The table below lists 6 crystals that contain aluminium with their static permittivity and basal-plane thermal expansion coefficient at 300 K, all calculated with PBEsol in VASP.

| crystal | static relative permittivity | basal-plane thermal expansion coefficient at 300 K (×10⁻⁶/K) |
|---|---|---|
| Al2InAsP2 (P3m1) | 12 | 2.9 |
| Al4C3 (R-3m) | 17 | 5.3 |
| GaAlN2 (R-3m) | 30 | 8.8 |
| AlAgO2 (R-3m) | 11 | 9.1 |
| AlCuO2 (R-3m) | 9 | 9.1 |
| AlInF6 (R-3) | 5 | 35.1 |

Among these crystals, GaAlN2 has the highest static permittivity, at 30, and AlInF6 the lowest static permittivity, at 5. There is a general tendency for the basal-plane thermal expansion coefficient at 300 K to be smaller in crystals whose static permittivity is higher. Not every pair follows this. Although GaAlN2 has a higher static permittivity than Al2InAsP2 (30 against 12), its basal-plane thermal expansion coefficient at 300 K is larger (8.8 ×10⁻⁶/K against 2.9 ×10⁻⁶/K).